**Density and volume per atom for a set of crystals with the cubic perovskite structure**

For 10 crystals with the cubic perovskite structure we computed the density and volume per atom at the PBEsol+U level in VASP. The results are given in the following table. The mean atomic mass needs no calculation of this kind, since the formula fixes it.

```
crystal  mean atomic mass (u)  density (g/cm³)  volume per atom (Å³)
SrTiO3                  36.70             5.05                  12.1
CsZnF3                  51.06             5.88                  14.4
CaTiO3                  27.19             3.89                  11.6
BaTiO3                  46.64             6.04                  12.8
LuVO3                   54.78             8.68                  10.5
PbTiO3                  60.61             8.19                  12.3
SrMoO3                  46.31             6.17                  12.5
CaMoO3                  36.80             5.07                  12.1
LaVO3                   47.57             6.97                  11.3
MoPbO3                  70.23             9.27                  12.6
```

- Of all the crystals listed, CsZnF3 has the largest volume per atom at 14.4 Å³, while LuVO3 has the smallest at 10.5 Å³.
- In this table there is no clear relation between the volume per atom and the mean atomic mass.
- With volumes per atom of 12.5 Å³ and 12.6 Å³, SrMoO3 and MoPbO3 are almost level, but the mean atomic mass separates them clearly: 46.31 u against 70.23 u.
- For the series CaTiO3 11.6 Å³, SrTiO3 12.1 Å³, BaTiO3 12.8 Å³, replacing the element with the next one down the group raises the volume per atom every time.